## Volume per atom and density for crystals that contain silicon

Listed are 10 crystals that contain silicon with their volume per atom and density, all computed at the PBEsol level in the unnamed plane-wave code.

| crystal | structure | volume per atom (Å³) | density (g/cm³) |
|---|---|---|---|
| CoRuSi2 | P4/mmm | 11.4 | 7.9 |
| Hf3Si2 | P4/mbm | 17.6 | 11.2 |
| Cu2HgSiS4 | I-42m | 18.8 | 5.4 |
| MoSiGe | Fdd2 | 14.0 | 7.8 |
| RuSi | Pnma | 13.3 | 8.1 |
| PdSi | Pmmn | 13.9 | 8.0 |
| ZrHf4Ti2IrSi8 | Pm | 15.8 | 8.7 |
| SrSi | Cmcm | 26.7 | 3.6 |
| Pt2SiGe3 | Pn-3m | 17.5 | 10.1 |
| TiNbSi3Ge | C222 | 14.5 | 5.7 |

Of these crystals, Hf3Si2 has the highest density, at 11.2 g/cm³, and SrSi the lowest density, at 3.6 g/cm³. Knowing the density says little here about the volume per atom. Density equals the mean atomic mass divided by the volume per atom. With mass in u and volume in Å³, multiplying by 1.6605 gives g/cm³.